Birefringence and band gap of crystals that contain magnesium

This screening covered 6 crystals that contain magnesium. Their birefringence and band gap were computed with PBEsol in VASP and are collected in the table.

| crystal | birefringence, extraordinary less ordinary index | band gap (eV) |
|---|---|---|
| Mg2Al3GaO8 (R-3m) | 0.035 | 4.412 |
| Mg4HfSiO8 (F-43m) | 0.000 | 4.242 |
| Mg2SnF6 (P-62m) | 0.023 | 3.860 |
| MgAl4HgO8 (F-43m) | 0.000 | 2.433 |
| SrMg3Se4 (Pm-3m) | 0.000 | 1.223 |
| MgHfSe3 (R-3) | −0.118 | 1.140 |

The largest band gap in the table, 4.412 eV, is found for Mg2Al3GaO8. At the other end, MgHfSe3 has the smallest band gap, 1.140 eV. In this set, a larger band gap generally comes with a higher birefringence, although the relation is not strict.

The trend has exceptions. Mg4HfSiO8 has a larger band gap than Mg2SnF6 (4.242 eV against 3.860 eV), yet its birefringence, 0.000, is lower than that of Mg2SnF6, 0.023. Among the crystals that contain oxygen, 3 in number, the mean band gap is 3.696 eV, against 2.074 eV among the others.